I ran PBE0@PBE calculations in GPAW 26.7.0 for 16 crystals of space group R-3c, and the table collects the resulting band gaps. The atomic positions and cells had been relaxed with PBEsol before I ran these calculations. The mean atomic mass in the table follows from the formula alone, not from any calculation.

```json
[
  {"crystal": "Al2O3", "mean atomic mass (u)": 20, "band gap (eV)": 8.690},
  {"crystal": "CaCO3", "mean atomic mass (u)": 20, "band gap (eV)": 8.009},
  {"crystal": "MgCO3", "mean atomic mass (u)": 17, "band gap (eV)": 7.972},
  {"crystal": "LuBO3", "mean atomic mass (u)": 47, "band gap (eV)": 7.957},
  {"crystal": "YAlO3", "mean atomic mass (u)": 33, "band gap (eV)": 7.770},
  {"crystal": "ZnCO3", "mean atomic mass (u)": 25, "band gap (eV)": 6.680},
  {"crystal": "HfZnO3", "mean atomic mass (u)": 58, "band gap (eV)": 6.049},
  {"crystal": "LiTaO3", "mean atomic mass (u)": 47, "band gap (eV)": 5.824},
  {"crystal": "CdCO3", "mean atomic mass (u)": 34, "band gap (eV)": 5.474},
  {"crystal": "InBO3", "mean atomic mass (u)": 35, "band gap (eV)": 5.425},
  {"crystal": "Ga2O3", "mean atomic mass (u)": 37, "band gap (eV)": 5.126},
  {"crystal": "TaAgO3", "mean atomic mass (u)": 67, "band gap (eV)": 4.439},
  {"crystal": "In2O3", "mean atomic mass (u)": 56, "band gap (eV)": 3.366},
  {"crystal": "Al2Se3", "mean atomic mass (u)": 58, "band gap (eV)": 2.842},
  {"crystal": "CdCS3", "mean atomic mass (u)": 44, "band gap (eV)": 2.265},
  {"crystal": "Ga2S3", "mean atomic mass (u)": 47, "band gap (eV)": 2.186}
]
```

The largest band gap in the table belongs to Al2O3, at 8.690 eV, and the smallest to Ga2S3, at 2.186 eV. I see a general tendency for the band gap to be smaller when the mean atomic mass is higher. It is a tendency, not a law. The rule does not hold for HfZnO3 compared with CdCS3. Its mean atomic mass is higher (58 u versus 44 u), but its band gap is larger (6.049 eV versus 2.265 eV). Here only one element changes, going down a group, and the band gap drops at each step: Al2O3 8.690 eV, Ga2O3 5.126 eV, In2O3 3.366 eV. Splitting the table in two, I get a mean band gap of 6.368 eV for the 13 crystals that contain oxygen and of 2.431 eV for the rest.